The table below lists the mean nearest-neighbour distance, layer spacing and energy above the bulk of 12 sheets that contain silicon. All values were calculated with rev-vdW-DF2 in VASP.

| crystal | form | mean nearest-neighbour distance (Å) | layer spacing (Å) | energy above the bulk (J/m²) |
|---|---|---|---|---|
| SiC | 3 layers | 1.79 | 3.32 | 0.47 |
| SiGe2 | 4 layers | 2.71 | 5.31 | 0.76 |
| Si3C5 | 2 layers | 1.59 | 5.92 | 0.45 |
| SiP | 2 layers | 2.28 | 6.78 | 0.33 |
| CrSiTe3 | 2 layers | 2.54 | 6.84 | 0.32 |
| Zn3SiSe | 2 layers | 2.47 | 6.93 | 0.38 |
| ZnSiTe3 | 3 layers | 2.74 | 9.32 | 0.41 |
| ZrSiTe | 2 layers | 2.78 | 9.68 | 0.48 |
| CaSiTe3 | 2 layers | 2.91 | 10.78 | 0.36 |
| Si3SnPbC3 | 2 layers | 2.06 | 14.22 | 0.53 |
| SiGeSn3C3 | 2 layers | 2.04 | 14.86 | 0.53 |
| Si4SnPbC4 | 2 layers | 2.03 | 16.75 | 0.51 |

The largest mean nearest-neighbour distance in the table belongs to CaSiTe3, with 2.91 Å. The smallest mean nearest-neighbour distance is that of Si3C5, with 1.59 Å. In the present set, the mean nearest-neighbour distance offers no clear indication of the energy above the bulk.